# Computed median optical transition energy, band gap and formation energy for crystals that contain copper

Using VASP 6.6.1 with r2SCAN, the median optical transition energy, band gap and formation energy were calculated for 11 crystals that contain copper, and the results are collected below. The values of mean atomic mass derive from the composition, not from the calculations.

| crystal | median optical transition energy (eV) | band gap (eV) | mean atomic mass (u) | formation energy (eV/atom) |
|---|---|---|---|---|
| CuSiAsS (R3m) | 4.37 | 0.403 | 49.65 | −0.37 |
| CuBSeS (I2_12_12_1) | 5.43 | 1.849 | 46.35 | −0.32 |
| CuBSeS (P-4) | 5.45 | 1.841 | 46.35 | −0.31 |
| CuSeCN (P6_3mc) | 5.44 | 2.174 | 42.13 | 0.21 |
| CuBS2 (I-42d) | 5.93 | 1.964 | 34.62 | −0.46 |
| Sc2CuAgS4 (P222_1) | 4.51 | 1.430 | 48.70 | −1.32 |
| VCuO3 (R-3) | 1.54 | 0.707 | 32.50 | −1.96 |
| CuBSe2 (I-42d) | 5.03 | 1.719 | 58.07 | −0.19 |
| CuSiPS (R3m) | 4.76 | 0.363 | 38.67 | −0.43 |
| CuCSN (P6_3mc) | 5.50 | 2.166 | 30.41 | 0.08 |
| In4Cu4Se5S3 (Imm2) | 3.78 | 0.177 | 75.28 | −0.59 |

- The highest median optical transition energy in the table belongs to CuBS2 (5.93 eV). The lowest belongs to VCuO3 (1.54 eV).
- A higher median optical transition energy is, for the most part, accompanied by a larger band gap.
- The tendency does not hold for CuBS2 and CuSeCN. Although CuBS2 has a higher median optical transition energy (5.93 eV, against 5.44 eV for CuSeCN), its band gap of 1.964 eV is smaller than the 2.174 eV of CuSeCN.
- A mean median optical transition energy of 5.46 eV is found for the 4 entries that contain boron, as against 4.27 eV for the others.